Below are PW91 values of lattice parameter c and density for 14 crystals of space group I4_1/a that contain oxygen, all calculated with SIESTA.

| crystal | c (Å) | density (g/cm³) |
|---|---|---|
| HfTiO4 | 10.501 | 7.4 |
| LuVO4 | 11.122 | 6.9 |
| KBrO4 | 13.727 | 3.0 |
| KIO4 | 12.918 | 3.5 |
| YVO4 | 11.296 | 4.7 |
| HfSiO4 | 10.521 | 7.6 |
| VInO4 | 11.196 | 5.5 |
| BaAu2O4 | 10.416 | 9.0 |
| ZrTiO4 | 10.560 | 5.1 |
| KClO4 | 13.740 | 2.5 |
| CaAu2O4 | 10.170 | 8.9 |
| Au2PbO4 | 10.364 | 10.7 |
| ZrSiO4 | 10.595 | 5.0 |
| ZrHfO4 | 10.507 | 8.1 |

Au2PbO4 has the highest density (10.7 g/cm³) and KClO4 the lowest density (2.5 g/cm³). Across the table, a higher density generally occurs with a smaller lattice parameter c. LuVO4 runs against this trend: its density is higher than that of ZrTiO4 (6.9 g/cm³ against 5.1 g/cm³), yet its lattice parameter c is larger (11.122 Å against 10.560 Å). The same kind of exception is seen for VInO4 relative to ZrSiO4. The density of VInO4 is higher at 5.5 g/cm³ versus 5.0 g/cm³, yet its lattice parameter c of 11.196 Å is larger than the 10.595 Å found for ZrSiO4. Along KClO4 2.5 g/cm³, KBrO4 3.0 g/cm³, KIO4 3.5 g/cm³, where one element moves down its group, each step brings a rise in density. The mean density is 3.0 g/cm³ among the 3 crystals that contain potassium and 7.2 g/cm³ among the rest. PW91 usually gives volumes slightly larger than measured, and so densities slightly too low.